For 11 crystals that contain nitrogen, the formation energy and longitudinal speed of sound were calculated with PET-OMAD-S in UPET and are given below.

| crystal | structure | formation energy (eV/atom) | longitudinal speed of sound (km/s) |
|---|---|---|---|
| Y2Sc2AlN5 | I4/mmm | -1.7267 | 8.476 |
| Y2Sc4AlGaN8 | Fmmm | -1.6102 | 8.324 |
| TiNb2N3 | P-3m1 | -1.4459 | 7.883 |
| TaNb5C2N4 | C2/m | -1.0320 | 7.163 |
| AlGa3In2N6 | Cm | -0.5219 | 6.655 |
| Cd2SiGeN4 | P2_1 | -0.3943 | 6.506 |
| Hf2VN3 | P-3m1 | -1.6475 | 5.995 |
| Ga6AsPN4 | P3m1 | -0.2857 | 5.957 |
| W3MoN4 | P-6m2 | -0.3637 | 5.910 |
| Cu2IN | C2 | 0.2999 | 4.011 |
| Ga3InSb3N | R3m | 0.0328 | 3.893 |

Of all entries, the formation energy is highest for Cu2IN, at 0.2999 eV/atom, and lowest for Y2Sc2AlN5, at -1.7267 eV/atom. A higher longitudinal speed of sound mostly goes with a lower formation energy. TaNb5C2N4 and Hf2VN3 do not follow this: TaNb5C2N4 has the higher longitudinal speed of sound (7.163 km/s against 5.995 km/s), but its formation energy is higher (-1.0320 eV/atom against -1.6475 eV/atom).